### Crystals of space group P-6m2 that contain nitrogen compared by density and volume per atom

Here we compare 13 crystals of space group P-6m2 that contain nitrogen. We calculate their density and volume per atom with PBE, using VASP. The column of mean atomic mass needs no calculation. We read it off the formula.

```
crystal,density (g/cm³),volume per atom (Å³),mean atomic mass (u)
Ca3ZrN3,2.7,22.6,36
Sc2AlN2,3.1,15.4,29
Y2TaN3,7.2,15.4,67
ZrNb2N3,6.3,14.0,53
B3N2,2.5,8.1,12
SiGe2N,5.4,14.5,47
ZrWN2,11.2,11.3,76
B2N,1.9,10.4,12
Al3BN2,1.9,17.8,20
MgSnN,5.0,17.5,52
ZrTiN,5.8,14.5,51
Mg5ZrN2,2.9,17.1,30
TiWN,9.7,14.1,82
```

On average, the density is 2.1 g/cm³ for the 3 crystals that contain boron and 5.9 g/cm³ for the others. Where the mean atomic mass is higher, the density tends to be higher too. Compare Ca3ZrN3 and Sc2AlN2. The mean atomic mass of Ca3ZrN3 is higher, 36 u against 29 u, but its density is lower: 2.7 g/cm³ against 3.1 g/cm³. Density divides the mean atomic mass by the volume per atom. For Ca3ZrN3 the volume is 22.6 Å³, for Sc2AlN2 it is 15.4 Å³. This larger volume is why Ca3ZrN3 is the less dense of the two, even with its heavier atoms.